Band gap and effective hole mass of crystals of space group P4mm

The following table contains calculated band gap and effective hole mass for 8 crystals of space group P4mm. All calculations used LDA and were run in GPAW. Structural relaxation had been carried out with rev-vdW-DF2 before the present calculations.

| crystal | band gap (eV) | hole mass (mₑ) |
|---|---|---|
| PbTiO3 | 1.670 | 0.475 |
| Zn2GePbO4 | 1.137 | 0.833 |
| CdPb3O4 | 1.269 | 0.852 |
| ZnGe2Sn3O6 | 1.281 | 0.900 |
| ZnSn3O4 | 1.185 | 0.944 |
| MgSn3O4 | 1.184 | 1.060 |
| GeSnO2 | 0.720 | 1.070 |
| Zn2Ge3Sn3O8 | 0.837 | 1.528 |

PbTiO3 shows the largest band gap of all entries, 1.670 eV. At the other end of the range lies GeSnO2, with 0.720 eV. Crystals with a larger effective hole mass generally have a smaller band gap, although the trend is not without exceptions. A comparison of ZnGe2Sn3O6 and Zn2GePbO4 runs against this tendency. ZnGe2Sn3O6 has the larger effective hole mass of the two (0.900 mₑ against 0.833 mₑ), while its band gap (1.281 eV) is larger than that of Zn2GePbO4 (1.137 eV).

With LDA, calculated band gaps typically fall below measured ones.